For 9 films with (010) faces, the density of states near the Fermi level and work function given below were calculated with PBEsol using VASP 6.6.1. All structures were taken after a relaxation with PBE.

| crystal | crystal structure | film | DOS within 0.2 eV of the Fermi level (states/eV per atom) | work function (eV) |
|---|---|---|---|---|
| TiSi(010) | Pnma | 7.3 Å | 0.71 | 4.01 |
| Nb2AsP(010) | Imm2 | 5.1 Å | 0.95 | 4.46 |
| CoNiGe2(010) | Pmc2_1 | 11.9 Å | 0.40 | 4.47 |
| Ta3Nb(010) | Cmmm | 4.7 Å | 1.35 | 4.62 |
| TiSi2(010) | Fddd | 6.2 Å | 0.62 | 4.74 |
| CoPdAs(010) | Pnma | 7.4 Å | 0.73 | 4.74 |
| NiPdTe4(010) | C2/m | 8.0 Å | 0.63 | 4.75 |
| Al3CoCuRu(010) | Amm2 | 4.1 Å | 0.83 | 4.76 |
| NiPtSi2(010) | Pmc2_1 | 5.9 Å | 0.64 | 4.83 |

Among these crystals, TiSi(010) has the smallest work function, 4.01 eV, while that of NiPtSi2(010) is largest, 4.83 eV. In this table, the work function and the density of states near the Fermi level show no clear relation. The work function is 4.46 eV for Nb2AsP(010) and 4.47 eV for CoNiGe2(010), nearly the same. The density of states near the Fermi level, however, is 0.95 states/eV per atom for Nb2AsP(010) and 0.40 states/eV per atom for CoNiGe2(010).